The table below lists the formation energy and volume per atom of 12 crystals that contain tellurium, all calculated with PBE in VASP. Since PBE usually gives slightly larger volumes than measured, the densities it gives are slightly too low.

| crystal | formation energy (eV/atom) | volume per atom (Å³) |
|---|---|---|
| Cu2Te (C2/c) | 0.109 | 24.920 |
| Hg5Te4S (I4/mmm) | 0.013 | 27.881 |
| Ge2Sb2Te3Se2 (Cm) | −0.111 | 30.814 |
| Mn3Zn2CdTe6 (P312) | −0.120 | 25.059 |
| Na4Te6CO (P-62m) | −0.197 | 29.573 |
| BiSbTe2Se (Pm) | −0.227 | 33.837 |
| ScGeSbTe4 (I-4m2) | −0.397 | 31.178 |
| Cd4PTe2Br (Pmm2) | −0.407 | 33.912 |
| Bi2Te2O (P4/nmm) | −0.481 | 29.228 |
| Cd2TeS (R3m) | −0.497 | 30.950 |
| Zn3CdTe2Se2 (Cmm2) | −0.545 | 28.015 |
| Ti2TeS2 (I4_1md) | −0.906 | 22.834 |

The formation energy does not follow the volume per atom in any obvious way here. The volume per atom spans from 22.834 Å³ for Ti2TeS2 up to 33.912 Å³ for Cd4PTe2Br. Hg5Te4S and Zn3CdTe2Se2 have nearly the same volume per atom (27.881 Å³ and 28.015 Å³), but their values of formation energy differ clearly: 0.013 eV/atom against −0.545 eV/atom.